Surface energy and work function calculated for films that contain indium

The surface energy and work function of 10 films that contain indium, calculated at the PBE level with VASP, are listed in the table.

```json
[
  {"crystal": "In3Ag2(10-10)", "crystal structure": "P-3m1", "film": "4.1 Å", "surface energy (J/m²)": 0.61, "work function (eV)": 3.82},
  {"crystal": "In3Sn2(110)", "crystal structure": "C2/m", "film": "9.2 Å", "surface energy (J/m²)": 0.31, "work function (eV)": 3.92},
  {"crystal": "Mg3ZnIn2(010)", "crystal structure": "P-62m", "film": "5.0 Å", "surface energy (J/m²)": 0.56, "work function (eV)": 3.94},
  {"crystal": "InAuSn(11-20)", "crystal structure": "P3m1", "film": "5.6 Å", "surface energy (J/m²)": 0.47, "work function (eV)": 4.10},
  {"crystal": "InBi(110)", "crystal structure": "zinc blende", "film": "14.5 Å", "surface energy (J/m²)": 0.25, "work function (eV)": 4.13},
  {"crystal": "TaInS2(11-20)", "crystal structure": "P-6m2", "film": "8.3 Å", "surface energy (J/m²)": 1.08, "work function (eV)": 4.14},
  {"crystal": "Al5In(010)", "crystal structure": "C2/m", "film": "13.6 Å", "surface energy (J/m²)": 0.88, "work function (eV)": 4.26},
  {"crystal": "In3Pd2(10-10)", "crystal structure": "P-3m1", "film": "12.0 Å", "surface energy (J/m²)": 0.97, "work function (eV)": 4.34},
  {"crystal": "InTe(001)", "crystal structure": "rock salt", "film": "18.9 Å", "surface energy (J/m²)": 0.19, "work function (eV)": 4.41},
  {"crystal": "GaInP2(11-20)", "crystal structure": "R-3m", "film": "3.8 Å", "surface energy (J/m²)": 0.37, "work function (eV)": 4.78}
]
```

No clear relation between work function and surface energy is apparent in this set. The largest work function is found for GaInP2(11-20) (4.78 eV), the smallest for In3Ag2(10-10) (3.82 eV). InBi(110) and TaInS2(11-20) have nearly the same work function (4.13 eV and 4.14 eV) but clearly different surface energies (0.25 J/m² and 1.08 J/m²).